### Gap between filled and empty levels, change in volume per atom and distance to the site's neighbours in a set of nickel-doped crystals that contain silicon

The 10 nickel-doped crystals that contain silicon in the table below are compared by their gap between filled and empty levels, change in volume per atom and distance to the site's neighbours, which were computed with the unnamed plane-wave code at the r2SCAN level.

```
crystal      crystal structure                      defect  gap between filled and empty levels (eV)  change in volume (%)  mean distance to neighbours (Å)
SiN2                      Pa-3  Ni-doped, cell of 48 atoms                                       2.1                 0.301                            1.925
LiSiBO4                    I-4  Ni-doped, cell of 35 atoms                                       1.7                 4.891                            1.809
CdSiP2                   I-42d  Ni-doped, cell of 40 atoms                                       0.2                −2.276                            2.269
K2Ag2SiGeO6                 C2  Ni-doped, cell of 36 atoms                                       0.1                 0.081                            1.905
Si                        Cmcm  Ni-doped, cell of 36 atoms                                       0.1                −0.986                            2.271
Co3IrSi4                    R3  Ni-doped, cell of 32 atoms                                       0.0                −1.419                            2.534
BaSi2                     Pnma  Ni-doped, cell of 24 atoms                                       0.0                −1.290                            2.376
RuSi                     P2_13  Ni-doped, cell of 64 atoms                                       0.0                −0.494                            2.655
SiGe               zinc blende  Ni-doped, cell of 54 atoms                                       0.0                −0.461                            2.306
SiC                       P3m1  Ni-doped, cell of 70 atoms                                       0.0                 0.229                            1.953
```

The distance to the site's neighbours ranges from 1.809 Å for Ni-doped LiSiBO4, which has the smallest distance to the site's neighbours, up to 2.655 Å for Ni-doped RuSi, which has the largest distance to the site's neighbours. The gap between filled and empty levels and the distance to the site's neighbours appear to be inversely linked, since a larger gap between filled and empty levels generally comes with a smaller distance to the site's neighbours in this set. Ni-doped Si does not follow this trend, however: its gap between filled and empty levels is larger than that of Ni-doped SiC (0.1 eV against 0.0 eV), yet its distance to the site's neighbours, 2.271 Å, is larger than the 1.953 Å of Ni-doped SiC.